Crystals that contain carbon: calculated band gap, mean nearest-neighbour distance and density

The table below summarises the band gap, mean nearest-neighbour distance and density of 10 crystals that contain carbon. All values were obtained from optPBE-vdW calculations performed in VASP 6.6.1.

| crystal | structure | band gap (eV) | mean nearest-neighbour distance (Å) | density (g/cm³) |
|---|---|---|---|---|
| CO2 | P4_2/mnm | 6.40 | 1.1764 | 1.67 |
| Ti4C3O | Cmmm | 0.00 | 2.1448 | 4.96 |
| CuCSN | R3m | 2.27 | 1.4826 | 2.85 |
| C11F7 | C2/m | 2.15 | 1.3461 | 1.98 |
| H2C6S2I2O | P-1 | 0.00 | 1.4382 | 2.94 |
| Te3C4N5 | P-1 | 0.00 | 1.5536 | 3.99 |
| LaCO | C2/m | 3.00 | 2.0319 | 5.29 |
| CuCSN | P6_3mc | 2.12 | 1.4825 | 2.85 |
| C4S3N5 | P-1 | 0.00 | 1.4397 | 2.08 |
| Hf4C3O | Cmmm | 0.00 | 2.2920 | 12.73 |

The mean nearest-neighbour distance is largest for Hf4C3O, at 2.2920 Å, and smallest for CO2, at 1.1764 Å. On the whole, the data show a positive tendency, with a larger mean nearest-neighbour distance mostly found alongside a higher density. One exception is H2C6S2I2O relative to CuCSN (R3m). The density is 2.94 g/cm³ for H2C6S2I2O and 2.85 g/cm³ for CuCSN (R3m), but the mean nearest-neighbour distance of H2C6S2I2O, 1.4382 Å, is smaller than the 1.4826 Å of CuCSN (R3m).